A table of mean nearest-neighbour distance, density of states near the Fermi level and formation energy for crystals of four elements

The table below gives the mean nearest-neighbour distance, density of states near the Fermi level and formation energy for 8 crystals of four elements. All numbers come from PBEsol calculations run in VASP.

| crystal | mean nearest-neighbour distance (Å) | DOS within 0.2 eV of the Fermi level (states/eV per atom) | formation energy (eV/atom) |
|---|---|---|---|
| ZnAl2GeO6 (P-6m2) | 1.854 | 0.1 | -2.06 |
| CeZnCuO4 (I4mm) | 2.026 | 0.2 | -1.89 |
| La2AlBiO6 (P4/mmm) | 2.115 | 0.2 | -2.43 |
| Al2Ga2Sb3N (Pm) | 2.296 | 0.2 | -0.02 |
| ZnSiBiAs (R3m) | 2.454 | 0.1 | 0.05 |
| CaCoNiGe2 (I-4m2) | 2.479 | 0.7 | -0.54 |
| TaIrRuGe (P4mm) | 2.613 | 0.5 | -0.36 |
| MgZnAgSn (F-43m) | 2.925 | 0.5 | 0.00 |

Among these crystals, the formation energy is highest for ZnSiBiAs, with 0.05 eV/atom. It is lowest for La2AlBiO6, with -2.43 eV/atom. When the mean nearest-neighbour distance is larger, the formation energy is usually higher too. Comparing CaCoNiGe2 and Al2Ga2Sb3N shows an exception. The mean nearest-neighbour distance is larger for CaCoNiGe2 (2.479 Å) than for Al2Ga2Sb3N (2.296 Å). The formation energy, however, is lower for CaCoNiGe2 (-0.54 eV/atom) than for Al2Ga2Sb3N (-0.02 eV/atom). Of the crystals in the table, 3 contain oxygen. Their mean formation energy is -2.13 eV/atom. The mean formation energy of all others is -0.17 eV/atom.